Table of net spin moments per atom for crystals of three elements

The workflow computed net spin moments per atom for 8 crystals of three elements. It used r2SCAN as the method and VASP 6.6.1 as the program. The results are collected in the following table. Before these calculations, the structures had been relaxed with PBEsol. The mean atomic mass is fixed by the composition. The calculations play no part in it.

```
crystal    structure  mean atomic mass (u)  net moment per atom (μB)
Fe3Ni8Rh        C2/m                 61.67                       1.3
Fe3Co2Cu7      P-4m2                 60.85                       1.0
Fe2PBr          R-3m                 55.64                       0.5
Mn5CoSi6        Immm                 41.84                       0.9
FeNiO2          C2/m                 36.63                       0.0
TiGa3O6           R3                 35.30                       0.1
LiCo3O6         C2/m                 27.97                       0.2
NaFeO2          C2/m                 27.71                       0.0
```

Sorting by net spin moment per atom gives a rough picture of the mean atomic mass. Crystals with a larger net spin moment per atom mostly also have a higher mean atomic mass. LiCo3O6 and FeNiO2 are an example of an exception. Although the net spin moment per atom of LiCo3O6 is larger, at 0.2 μB against 0.0 μB, its mean atomic mass is lower, at 27.97 u against 36.63 u. Averaged over the 4 crystals that contain oxygen, the net spin moment per atom is 0.1 μB. Averaged over the others, it is 0.9 μB.